For 11 crystals that contain molybdenum I calculated Fermi velocity and product of resistivity and mean free path with PBEsol. The runs were done in the unnamed code, and the results are in the table.

| crystal | structure | mean Fermi velocity (×10⁵ m/s) | resistivity × mean free path (×10⁻¹⁶ Ω m²) |
|---|---|---|---|
| MoH2 | fluorite | 5.848 | 5.5 |
| RuMo | P-3m1 | 4.419 | 6.4 |
| Ir3Mo | P-6m2 | 4.734 | 6.7 |
| WMo | Cmmm | 7.769 | 6.9 |
| Rh2WMo | P4/mmm | 7.157 | 7.5 |
| AlNiWMo | F-43m | 3.081 | 9.6 |
| NbAlRhMo | P4mm | 2.841 | 10.0 |
| Ti2GaMo | P4/mmm | 3.662 | 11.8 |
| TiAlWMo | F-43m | 2.516 | 11.8 |
| WMoSiC | Pmm2 | 3.975 | 12.7 |
| TiMoC | R3m | 2.638 | 13.1 |

The product of resistivity and mean free path of TiMoC is the largest in the set (13.1 ×10⁻¹⁶ Ω m²), and that of MoH2 is the smallest (5.5 ×10⁻¹⁶ Ω m²). In most cases, the crystal with the higher Fermi velocity has the smaller product of resistivity and mean free path. Rh2WMo goes against this: its Fermi velocity is higher than that of RuMo (7.157 ×10⁵ m/s against 4.419 ×10⁵ m/s), yet its product of resistivity and mean free path is larger (7.5 ×10⁻¹⁶ Ω m² against 6.4 ×10⁻¹⁶ Ω m²).